## Data brief on crystals that contain silver: band gap and volume per atom

This brief covers 12 crystals that contain silver. The band gap and volume per atom in the table come from my N12 calculations in VASP.

```
crystal      structure  band gap (eV)  volume per atom (Å³)
MgAl2AgAu2       P-3m1           0.00                16.737
MgAg2GeSe4       I-42m           0.28                25.504
GaAgSe2          I-42d           0.44                24.608
AlCd2AgSe4       I-42m           0.89                26.299
Mg2InAgSe4       I-42m           1.28                26.632
LiGa2AgSe4         I-4           1.35                23.837
CaMgInAgSe4        I-4           1.39                28.660
Ca2InAgSe4       I-42m           1.40                30.963
AgGaS2           I-42d           1.45                21.027
Al2AgAuS4          I-4           1.75                20.434
AlAgS2           I-42d           2.39                20.595
AlAgSiS4           I-4           3.25                21.539
```

Across this table, knowing the band gap says little about the volume per atom. The 4 crystals that contain sulfur have a mean band gap of 2.21 eV. The others average 0.88 eV. For band gap, the range runs from 0.00 eV for MgAl2AgAu2 up to 3.25 eV for AlAgSiS4.